Computed surface energy and mean nearest-neighbour distance for films with (100) faces

The following table gives calculated surface energy and mean nearest-neighbour distance for 10 films with (100) faces. The calculations used PET-OMat-S and were carried out in UPET 0.3.1.

<table>
<tr><th>crystal</th><th>crystal structure</th><th>film</th><th>surface energy (J/m²)</th><th>mean nearest-neighbour distance (Å)</th></tr>
<tr><td>YAl4N5(100)</td><td>C2/m</td><td>8.7 Å</td><td>2.18</td><td>1.97</td></tr>
<tr><td>Ge5C(100)</td><td>Imm2</td><td>3.8 Å</td><td>0.67</td><td>2.09</td></tr>
<tr><td>IrGeP(100)</td><td>Pmn2_1</td><td>10.1 Å</td><td>1.41</td><td>2.35</td></tr>
<tr><td>FeCoNi(100)</td><td>Imm2</td><td>3.7 Å</td><td>2.37</td><td>2.35</td></tr>
<tr><td>GaAlP2(100)</td><td>P-4m2</td><td>17.5 Å</td><td>0.82</td><td>2.37</td></tr>
<tr><td>CrWSi4(100)</td><td>Cmmm</td><td>4.5 Å</td><td>1.89</td><td>2.47</td></tr>
<tr><td>GaInAs2(100)</td><td>Pmn2_1</td><td>6.2 Å</td><td>0.51</td><td>2.53</td></tr>
<tr><td>BaZrS3(100)</td><td>Pnma</td><td>10.6 Å</td><td>0.47</td><td>2.61</td></tr>
<tr><td>ZnCd4Te5(100)</td><td>Imm2</td><td>9.2 Å</td><td>0.19</td><td>2.75</td></tr>
<tr><td>Cs2CdCl4(100)</td><td>I4/mmm</td><td>5.4 Å</td><td>0.10</td><td>2.84</td></tr>
</table>

In most rows, a larger mean nearest-neighbour distance is paired with a lower surface energy. Treat this as a tendency, not a rule. When CrWSi4(100) and Ge5C(100) are compared, the tendency is reversed: CrWSi4(100) has the larger mean nearest-neighbour distance, 2.47 Å against 2.09 Å, yet its surface energy is higher, 1.89 J/m² against 0.67 J/m². FeCoNi(100) and GaAlP2(100) have nearly the same mean nearest-neighbour distance (2.35 Å and 2.37 Å), but clearly different surface energy: 2.37 J/m² against 0.82 J/m².